# Calculated maximum shift of a host atom, outward shift of the neighbours and defect formation energy for point defects in crystals that contain hafnium

The table below lists maximum shift of a host atom, outward shift of the neighbours and defect formation energy for 14 point defects in crystals that contain hafnium. All values were calculated with MACE-MPA-0 in MACE.

| crystal | crystal structure | defect | max. shift of a host atom (Å) | mean outward shift of neighbours (Å) | defect formation energy (eV) |
|---|---|---|---|---|---|
| HfTaNb2N4 | P3m1 | Ta-on-Hf antisite, cell of 32 atoms | 0.028 | 0.0 | 1.5 |
| ZrHfO4 | Pc | Zr-on-Hf antisite, cell of 24 atoms | 0.031 | 0.0 | 0.6 |
| ZrHf3O8 | I-42m | Zr-on-Hf antisite (8-fold site), cell of 24 atoms | 0.032 | 0.0 | 0.6 |
| Hf3TaSi8 | C222 | Ta-on-Hf antisite (next to 4 Hf and 10 Si), cell of 24 atoms | 0.034 | 0.0 | 0.1 |
| HfTiSi4 | Amm2 | Ti-on-Hf antisite, cell of 30 atoms | 0.068 | 0.0 | 0.2 |
| Hf4C3N | Pm-3m | C vacancy, cell of 31 atoms | 0.082 | 0.1 | 2.0 |
| HfV2 | cubic Laves | Hf vacancy, cell of 23 atoms | 0.102 | 0.1 | 3.5 |
| HfTiS4 | Pc | Ti-on-Hf antisite, cell of 24 atoms | 0.114 | -0.1 | 1.0 |
| Zr2Hf2TiN5 | C2/m | Hf vacancy, cell of 29 atoms | 0.127 | 0.1 | 2.7 |
| HfZn2SnO6 | R3 | Sn-on-Hf antisite, cell of 40 atoms | 0.151 | 0.0 | 5.7 |
| HfTiO4 | C2/m | O vacancy (site 1 of 4), cell of 35 atoms | 0.189 | 0.2 | 5.4 |
| HfGeO4 | Cmmm | Hf vacancy, −0.8% biaxial strain in the (010) plane, cell of 23 atoms | 0.197 | 0.0 | 15.0 |
| ZrHf2Sn3N8 | P1 | N vacancy (site 5 of 8), cell of 27 atoms | 0.228 | -0.2 | 1.1 |
| HfSiC2 | P3m1 | Si vacancy (site 1 of 3), cell of 35 atoms | 0.624 | 0.6 | 5.1 |

The Hf vacancy in HfGeO4 has the highest defect formation energy in the table, at 15.0 eV. The Ta-on-Hf antisite in Hf3TaSi8 has the lowest, at 0.1 eV. Crystals with a higher defect formation energy mostly have a larger maximum shift of a host atom as well. It is a tendency, not a strict rule. The Ta-on-Hf antisite in HfTaNb2N4 and the Ti-on-Hf antisite in HfTiSi4 go against this. The Ta-on-Hf antisite in HfTaNb2N4 has the higher defect formation energy, 1.5 eV against 0.2 eV. Yet its maximum shift of a host atom is smaller, 0.028 Å against 0.068 Å. Another exception is the Hf vacancy in HfV2 compared with the N vacancy in ZrHf2Sn3N8. The Hf vacancy in HfV2 has the higher defect formation energy, at 3.5 eV against 1.1 eV. Its maximum shift of a host atom is nonetheless smaller, at 0.102 Å against 0.228 Å for the N vacancy in ZrHf2Sn3N8. Averaged over the 5 crystals that contain oxygen, the defect formation energy is 5.5 eV. For the rest it is 1.9 eV. The defects carry no charge. Their energies count atoms as exchanged with the pure elements.